Calculated formation energy, mean nearest-neighbour distance and density for 10 crystals of space group I4_1/amd that contain selenium are given in the table. The calculations used PBEsol as implemented in VASP. Unlike the other columns, the mean atomic mass is taken from the formula rather than from any calculation.

| crystal | formation energy (eV/atom) | mean atomic mass (u) | mean nearest-neighbour distance (Å) | density (g/cm³) |
|---|---|---|---|---|
| Fe2PSe5 | 0.0611 | 67.2 | 2.3705 | 5.10 |
| Sb2Se | −0.0898 | 107.5 | 2.8472 | 6.38 |
| Bi2Se | −0.1335 | 165.6 | 2.9381 | 8.78 |
| AgBiSe2 | −0.2092 | 118.7 | 2.8339 | 8.23 |
| GaCuSe2 | −0.2702 | 72.8 | 2.6026 | 6.80 |
| CaCrSe4 | −0.6117 | 68.0 | 2.3210 | 4.16 |
| LiSbSe2 | −0.6598 | 71.7 | 2.7983 | 5.32 |
| HfSiSe4 | −0.7286 | 87.1 | 2.3503 | 6.01 |
| LuVSe4 | −0.8966 | 90.3 | 2.3446 | 5.78 |
| ZrSe2 | −1.1979 | 83.1 | 2.6478 | 5.42 |

Crystals with a higher density tend to have a larger mean nearest-neighbour distance as well, although the trend is not strict. This does not hold for HfSiSe4 and LiSbSe2. Although the density of HfSiSe4 is higher (6.01 g/cm³ compared with 5.32 g/cm³), its mean nearest-neighbour distance is smaller (2.3503 Å compared with 2.7983 Å). The same departure from the tendency appears for LuVSe4 and Fe2PSe5. Although LuVSe4 has the higher density of the two (5.78 g/cm³ versus 5.10 g/cm³), its mean nearest-neighbour distance is smaller: 2.3446 Å against 2.3705 Å.